I calculated densities of states near the Fermi level for 7 crystals of space group P4/mmm with LDA, using ABINIT 10.8.3. The results are collected in the table below. All structures used here had first been relaxed with PBEsol. The column with the mean atomic mass comes from the formulas, not from the calculations. Calculations of this kind say nothing about whether each of these crystals can be made, and some exist only on paper.

```json
[
  {"crystal": "CuIr2", "DOS within 0.2 eV of the Fermi level (states/eV per atom)": 1.380, "mean atomic mass (u)": 149.33},
  {"crystal": "ZnNiCu2", "DOS within 0.2 eV of the Fermi level (states/eV per atom)": 0.279, "mean atomic mass (u)": 62.79},
  {"crystal": "Al2CoAg", "DOS within 0.2 eV of the Fermi level (states/eV per atom)": 0.465, "mean atomic mass (u)": 55.19},
  {"crystal": "CaYAsS", "DOS within 0.2 eV of the Fermi level (states/eV per atom)": 0.042, "mean atomic mass (u)": 58.99},
  {"crystal": "CaYPS", "DOS within 0.2 eV of the Fermi level (states/eV per atom)": 0.039, "mean atomic mass (u)": 48.00},
  {"crystal": "Co2NiIr", "DOS within 0.2 eV of the Fermi level (states/eV per atom)": 1.409, "mean atomic mass (u)": 92.19},
  {"crystal": "CaYSbS", "DOS within 0.2 eV of the Fermi level (states/eV per atom)": 0.054, "mean atomic mass (u)": 70.70}
]
```

The largest value of density of states near the Fermi level in this set, 1.409 states/eV per atom, is that of Co2NiIr. The smallest, 0.039 states/eV per atom, is that of CaYPS. As a rule, the density of states near the Fermi level is higher where the mean atomic mass is higher, though not in every case.

An exception is CaYSbS: its mean atomic mass (70.70 u) is higher than that of Al2CoAg (55.19 u), yet its density of states near the Fermi level (0.054 states/eV per atom) is lower than that of Al2CoAg (0.465 states/eV per atom). Averaged over the 3 crystals that contain calcium, the density of states near the Fermi level is 0.045 states/eV per atom, against 0.883 states/eV per atom for the remaining ones. The series CaYPS 0.039 states/eV per atom, CaYAsS 0.042 states/eV per atom, CaYSbS 0.054 states/eV per atom shows the density of states near the Fermi level rising at each step down the group.